Calculated densities for crystals that contain carbon

Take 10 crystals that contain carbon. Their densities were worked out with PBE+D3(BJ) in VASP 6.6.1, and that is what the table shows. Keep in mind that the mean atomic mass is fixed by the formula and isn't calculated.

| crystal | structure | density (g/cm³) | mean atomic mass (u) |
|---|---|---|---|
| WC | Cm | 15.70 | 98 |
| HfC | rock salt | 12.87 | 95 |
| SiC | zinc blende | 3.24 | 20 |
| MgC2 | P4_2/mnm | 2.13 | 16 |
| C4F | Im-3m | 2.34 | 13 |
| C3N | P2/m | 3.52 | 13 |
| C4N | Pm-3m | 2.84 | 12 |
| Be2C | antifluorite | 2.55 | 10 |
| HC2 | P6/mmm | 1.44 | 8 |
| H5C3 | P-1 | 1.08 | 5 |

There is a tendency here: where the density is higher, the mean atomic mass is usually higher too. The tendency does not hold for every pair. C4N has the higher density (2.84 g/cm³ against 2.13 g/cm³ for MgC2), yet its mean atomic mass of 12 u is lower than that of MgC2, at 16 u. What makes MgC2 less dense than C4N, despite its heavier atoms, is how much space each atom takes, which is 12.57 Å³ as opposed to 7.25 Å³. Of all the crystals here, the density is highest for WC (15.70 g/cm³) and lowest for H5C3 (1.08 g/cm³).